### Table of band gaps for crystals of space group R3m

This entry lists 8 crystals of space group R3m together with their band gaps, which I obtained from PBEsol calculations in SIESTA. The crystal structures were relaxed beforehand with HSE06, not with the method used here. I did not calculate the mean atomic mass. It comes from the chemical formula alone.

| crystal | mean atomic mass (u) | band gap (eV) |
|---|---|---|
| Ge3PbTe4 | 116.9 | 0.54 |
| ScAgSeS | 66.0 | 1.08 |
| K2TaNbO6 | 44.8 | 2.09 |
| Zn4CdTeSe4 | 81.7 | 0.00 |
| KNbO3 | 36.0 | 2.32 |
| InAgSeS | 83.4 | 0.00 |
| Zn4CdSe3S2 | 67.5 | 1.31 |
| AgSbSeS | 85.2 | 0.00 |

On the whole, the mean atomic mass is lower where the band gap is larger. Ge3PbTe4 does not fit this: its band gap is larger than that of Zn4CdTeSe4 (0.54 eV against 0.00 eV), yet its mean atomic mass is higher (116.9 u against 81.7 u).